Calculation results for films that contain nitrogen, electron affinity and surface energy

The table lists the electron affinity and surface energy of 11 films that contain nitrogen. All values were calculated with r2SCAN in the unnamed plane-wave code.

| crystal | crystal structure | film | electron affinity (eV) | surface energy (J/m²) |
|---|---|---|---|---|
| AlGa2N3(100) | Imm2 | 7.9 Å | 3.597 | 2.2 |
| ZnGeN2(11-20) | R3m | 6.4 Å | 4.732 | 1.3 |
| InBPN(11-20) | P3m1 | 6.8 Å | 4.177 | 0.8 |
| Li2SnN2(11-20) | P-3m1 | 4.9 Å | 3.649 | 1.7 |
| Al2GaIn3N6(010) | Cm | 10.0 Å | 4.200 | 1.6 |
| Mg2TaN3(010) | C2/m | 9.2 Å | 3.814 | 3.3 |
| YSc2InN4(100) | I-4m2 | 11.6 Å | 2.485 | 1.1 |
| Al2In2P3N(11-20) | P3m1 | 7.7 Å | 4.152 | 0.7 |
| Lu2Si3N4O3(100) | P-42_1m | 11.4 Å | 2.979 | 2.8 |
| Y2ScGaN4(010) | Cm | 8.1 Å | 2.505 | 2.2 |
| ScAl3Ga2N6(010) | C2/m | 13.4 Å | 4.246 | 3.0 |

Knowing the electron affinity of a crystal in this table says little about its surface energy. The mean electron affinity is 3.079 eV for the 3 crystals that contain scandium. It is 3.913 eV for the remaining ones.